### Calculated minimum direct gap and ionisation energy for films that contain germanium

Below are calculated minimum direct gap and ionisation energy for 10 films that contain germanium. Method: HSE06@PBE, program: GPAW 26.7.0. The crystal structures were relaxed with PBE beforehand.

| crystal | crystal structure | film | minimum direct gap (eV) | ionisation energy (eV) |
|---|---|---|---|---|
| SrCaGe(001) | Pnma | 18.4 Å | 0.45 | 2.661 |
| SiGe5(11-20) | P3m1 | 8.1 Å, H-capped | 1.83 | 4.880 |
| GeSnSe2(11-20) | R3m | 6.2 Å | 1.48 | 4.967 |
| SiGe(001) | Pmma | 11.2 Å, H-capped | 1.78 | 5.155 |
| Si5Ge(100) | I-4m2 | 5.9 Å, H-capped | 2.20 | 5.210 |
| Si2Ge3Sn(100) | Pmn2_1 | 4.1 Å, H-capped | 2.74 | 5.387 |
| SiGe4(001) | C2/m | 5.5 Å, H-capped | 2.76 | 5.577 |
| K2Au2GeSe4(010) | – | 10 Å, Se at the surface | 2.31 | 5.714 |
| ZrGeO4(100) | Cmmm | 6.6 Å | 3.24 | 9.185 |
| SiGeO4(110) | I4_1md | 6.5 Å | 4.62 | 9.841 |

As a rule, though with exceptions, the minimum direct gap is larger where the ionisation energy is higher. Compare GeSnSe2(11-20) and SiGe5(11-20): GeSnSe2(11-20) has an ionisation energy of 4.967 eV and SiGe5(11-20) one of 4.880 eV, so GeSnSe2(11-20) has the higher ionisation energy. Its minimum direct gap is smaller, though: 1.48 eV for GeSnSe2(11-20), 1.83 eV for SiGe5(11-20). The ionisation energy runs from 2.661 eV for SrCaGe(001) up to 9.841 eV for SiGeO4(110).